With PBE+SOC in VASP, the density and volume per atom were calculated for 15 crystals of two elements. The results are listed in the table. No calculation gives the mean atomic mass. It is read from the formula.

```
crystal     structure  density (g/cm³)  mean atomic mass (u)  volume per atom (Å³)
Ta3Ag      Cu3Au type           15.018                 162.7                17.988
TiW3             Ama2           15.366                 149.8                16.194
PbSe        rock salt            7.977                 143.1                29.787
In2Au    antifluorite            9.537                 142.2                24.759
In2Pt    antifluorite           10.412                 141.6                22.579
SnTe        rock salt            6.213                 123.2                32.914
WP            WC type           12.213                 107.4                14.603
SnSe        rock salt            5.924                  98.8                27.704
WC            WC type           15.505                  97.9                10.488
NbRu             R-3m            9.979                  97.0                16.138
Nb3Ag      Cu3Au type            8.874                  96.6                18.085
HfN         rock salt           13.710                  96.2                11.657
InAs      zinc blende            5.319                  94.9                29.619
GeSe        rock salt            5.538                  75.8                22.730
SiGe             Amm2            3.781                  50.4                22.116
```

The volume per atom ranges from 10.488 Å³ for WC to 32.914 Å³ for SnTe. The density and the volume per atom tend to move in opposite directions. A higher density is mostly found with a smaller volume per atom.

Against this tendency, the volume per atom of PbSe (29.787 Å³) is larger than that of SiGe (22.116 Å³), although PbSe has a higher density (7.977 g/cm³ against 3.781 g/cm³). PbSe is denser than SiGe, although its volume per atom is larger. This is explained by the mass of its atoms. Their mean mass is 143.1 u, against 50.4 u for SiGe. Since density is mean atomic mass divided by volume per atom, the heavier atoms account for the difference.